**The distance to the site's neighbours and change in volume per atom of point defects in crystals that contain silicon**

Here we have 12 point defects in crystals that contain silicon. For each one the table gives the distance to the site's neighbours and change in volume per atom. These are calculated values, from PET-OMat-S runs in UPET.

```
crystal     crystal structure                                            defect  mean distance to neighbours (Å)  change in volume (%)
NbSiC2                   P3m1                                           16.7% N                           2.0746                 −1.19
Si2Ge                      Cm                         B-doped, cell of 24 atoms                           2.1099                 −3.63
Si2GeSn                   R3m                         B-doped, cell of 28 atoms                           2.2381                 −3.05
Si                       C2/m                         P-doped, cell of 32 atoms                           2.3583                 −0.61
LaIrSi3                  I4mm                        Pd-doped, cell of 25 atoms                           2.4432                  0.20
SiGe6Sn                  P3m1                        Al-doped, cell of 32 atoms                           2.4979                  0.64
SiGe2                    P3m1  25% As, +4.5% biaxial strain in the (0001) plane                           2.5006                 −0.63
V5Si3                P6_3/mcm                         W-doped, cell of 32 atoms                           2.5277                  0.97
Si3Ge4Sn                 Amm2                        Sb-doped, cell of 32 atoms                           2.6786                  1.78
YSi3                   I4/mmm                        As-doped, cell of 32 atoms                           2.7073                  0.87
NbSi2                  I4/mmm                        Zr-doped, cell of 27 atoms                           2.8043                  1.33
Ti3TaSi3Ge               Pmm2                        Nb-doped, cell of 32 atoms                           2.8658                  0.71
```

The change in volume per atom and the distance to the site's neighbours tend to rise together in this table. A crystal with a larger change in volume per atom will most often have a larger distance to the site's neighbours. A few may break the pattern. The trend does not hold for every pair. Compare Sb-doped Si3Ge4Sn with Nb-doped Ti3TaSi3Ge. The change in volume per atom of Sb-doped Si3Ge4Sn is 1.78 %, that of Nb-doped Ti3TaSi3Ge is 0.71 %. But the distance to the site's neighbours of Sb-doped Si3Ge4Sn is smaller, at 2.6786 Å against 2.8658 Å.